Here we collect 7 crystals of space group I-42d. For each one the table gives the extinction coefficient at 193 nm and Young's modulus, calculated with PBEsol using GPAW 26.7.0.

| crystal | extinction coefficient at 193 nm | Young's modulus (GPa) |
|---|---|---|
| AlAgSe2 | 2.065 | 49.0 |
| AgGaS2 | 1.973 | 58.0 |
| MgPbP2 | 2.349 | 58.4 |
| MgSiAs2 | 2.510 | 70.7 |
| GaCuSe2 | 2.084 | 78.9 |
| MgSiP2 | 2.583 | 83.6 |
| CdGeP2 | 2.522 | 96.0 |

Crystals with a higher Young's modulus tend to have a higher extinction coefficient at 193 nm as well, though not in every case. An example that breaks the pattern: AgGaS2 (Young's modulus 58.0 GPa, extinction coefficient at 193 nm 1.973) and AlAgSe2 (Young's modulus 49.0 GPa, extinction coefficient at 193 nm 2.065). Although the Young's modulus of AgGaS2 is higher, its extinction coefficient at 193 nm is lower. Crystals that contain phosphorus (3 of them) have a mean Young's modulus of 79.3 GPa, whereas the other crystals average 64.2 GPa.